Maximum shift of a host atom and outward shift of the neighbours of silicon vacancies

Calculations with SevenNet-l3i5, performed in SevenNet 0.13.0, provide the maximum shift of a host atom and outward shift of the neighbours of the 9 silicon vacancies gathered in the following table.

```
crystal,crystal structure,defect,max. shift of a host atom (Å),mean outward shift of neighbours (Å)
SiGe,Pmm2,"Si vacancy (site 3 of 4), cell of 23 atoms",2.07,-0.55
Si3Ge2,R3m,"Si vacancy (site 5 of 6), cell of 39 atoms",0.58,-0.33
Si13Sn,R3,"Si vacancy (site 1 of 5), cell of 41 atoms",0.77,-0.31
Si5Ge3,Cm,"Si vacancy (site 4 of 5), cell of 31 atoms",0.31,-0.28
Si,diamond,"Si vacancy, cell of 53 atoms",0.23,-0.23
HfCo2Si2,I4/mmm,"Si vacancy, cell of 24 atoms",0.24,-0.16
Si2C3,R3m,"Si vacancy (site 1 of 4), cell of 39 atoms",0.06,0.03
SiC,wurtzite,"Si vacancy, cell of 47 atoms",0.23,0.17
Si4SnC5,R3m,"Si vacancy (site 2 of 4), cell of 29 atoms",0.37,0.35
```

Of all entries, the Si vacancy in Si4SnC5 shows the largest outward shift of the neighbours and the Si vacancy in SiGe the smallest. On the whole, the maximum shift of a host atom is smaller where the outward shift of the neighbours is larger, although the trend is not strict. An example of an exception is provided by the Si vacancy in Si4SnC5 and the Si vacancy in Si. The outward shift of the neighbours is larger for the Si vacancy in Si4SnC5 (0.35 Å) than for the Si vacancy in Si (-0.23 Å), but the maximum shift of a host atom is larger for the Si vacancy in Si4SnC5, at 0.37 Å against 0.23 Å. Averaged over the 3 crystals that contain carbon, the outward shift of the neighbours is 0.18 Å, while the remaining crystals average -0.31 Å.